Calculated formation energy, band gap and effective electron mass of crystals that contain beryllium

The table lists the formation energy, band gap and effective electron mass of 13 crystals that contain beryllium, calculated with PBE in SIESTA 5.4.2.

```
crystal             formation energy (eV/atom)  band gap (eV)  electron mass (mₑ)
Mg2BeO3 (Imm2)                           -2.55           3.94               0.364
MgBeO2 (P3m1)                            -2.52           3.81               0.541
ZnBeS2 (P3m1)                            -0.85           3.17               0.534
Na2Be3S4 (P-6m2)                         -0.92           2.40               0.585
Be3CdSe2S2 (P3m1)                        -0.75           2.24               0.325
Be3HgS4 (Cm)                             -0.71           2.02               0.289
Sc3BePS4 (P-43m)                         -1.45           1.32               1.217
Mg2Be2TeSe3 (R3m)                        -0.71           1.19               0.192
K2Be2AsP (P-6m2)                         -0.42           0.86               0.420
ZnBe3Hg2Te6 (P3m1)                       -0.17           0.70               0.099
BeCd2O3 (Imm2)                           -1.46           0.51               0.149
BeBi3PS4 (P-43m)                         -0.19           0.47               0.132
K2Be2BiAs (P-6m2)                        -0.17           0.34               0.448
```

In general, a higher formation energy goes with a smaller band gap in this table, although the relation does not hold for every pair. An exception to this tendency is Be3HgS4: its formation energy is higher than that of BeCd2O3 (-0.71 eV/atom against -1.46 eV/atom), yet its band gap is larger (2.02 eV against 0.51 eV).